Volume per atom and orbital moment of the most magnetic element across crystals of two elements

For 9 crystals of two elements, volume per atom and orbital moment of the most magnetic element were calculated with LDA in GPAW 26.7.0 and are tabulated below.

```json
[
  {"crystal": "CoNi (P4/mmm)", "volume per atom (Å³)": 10.1, "orbital moment of the most magnetic element (μB)": 0.09},
  {"crystal": "MnNi3 (Cu3Au type)", "volume per atom (Å³)": 10.3, "orbital moment of the most magnetic element (μB)": 0.04},
  {"crystal": "MnFe (CsCl type)", "volume per atom (Å³)": 10.3, "orbital moment of the most magnetic element (μB)": 0.04},
  {"crystal": "FeNi (P4/mmm)", "volume per atom (Å³)": 10.3, "orbital moment of the most magnetic element (μB)": 0.07},
  {"crystal": "MnCo (CsCl type)", "volume per atom (Å³)": 10.7, "orbital moment of the most magnetic element (μB)": 0.03},
  {"crystal": "FeCu (P4/mmm)", "volume per atom (Å³)": 10.9, "orbital moment of the most magnetic element (μB)": 0.07},
  {"crystal": "Ni2Pd (CdI2 type)", "volume per atom (Å³)": 11.6, "orbital moment of the most magnetic element (μB)": 0.06},
  {"crystal": "CrRh3 (Cu3Au type)", "volume per atom (Å³)": 12.8, "orbital moment of the most magnetic element (μB)": -0.01},
  {"crystal": "FePt (P4/mmm)", "volume per atom (Å³)": 13.0, "orbital moment of the most magnetic element (μB)": 0.08}
]
```

Among these crystals, CoNi shows the highest orbital moment of the most magnetic element and CrRh3 the lowest, with 0.09 μB and -0.01 μB. No clear trend links the volume per atom to the orbital moment of the most magnetic element for these crystals.